## Films that contain sodium: calculated net spin moment per atom and mean nearest-neighbour distance

Gathered in the table are 10 films that contain sodium, together with their net spin moment per atom and mean nearest-neighbour distance as calculated with the unnamed code using PBE.

```
crystal            crystal structure                    film  net moment per atom (μB)  mean nearest-neighbour distance (Å)
Na2FeCoF6(110)                  C2/m                   8.9 Å                     0.700                               2.0406
Na2CoSnO4(010)                  C2/m                   4.7 Å                     0.455                               2.0550
Na2CoRuO4(010)                  C2/m                   7.6 Å                     0.564                               2.0405
NaNdS2(11-20)                   R-3m                   4.1 Å                     0.750                               2.6582
NaFeF3(110)                     Cmcm                   6.0 Å                     0.800                               2.0333
NaLaNi2O4(010)                  Amm2                   3.6 Å                     0.053                               1.9702
NaCr2S4(110)                    P2/m                  14.9 Å                     0.714                               2.3950
Na5La3Sm2O10(110)                  –  8 Å, Sm at the surface                     0.500                               2.2760
NaFeO2(11-20)                   R-3m                   6.1 Å                     0.750                               1.9156
Na5La3Dy2O10(110)                  –  8 Å, Dy at the surface                     0.500                               2.2535
```

- Across the table, the net spin moment per atom and the mean nearest-neighbour distance appear largely unrelated.
- Of the crystals in the table, NaFeF3(110) has the largest net spin moment per atom, at 0.800 μB, while NaLaNi2O4(010) has the smallest, at 0.053 μB.
- A mean net spin moment per atom of 0.351 μB is found for the 3 crystals that contain lanthanum, whereas the others reach an average of 0.676 μB.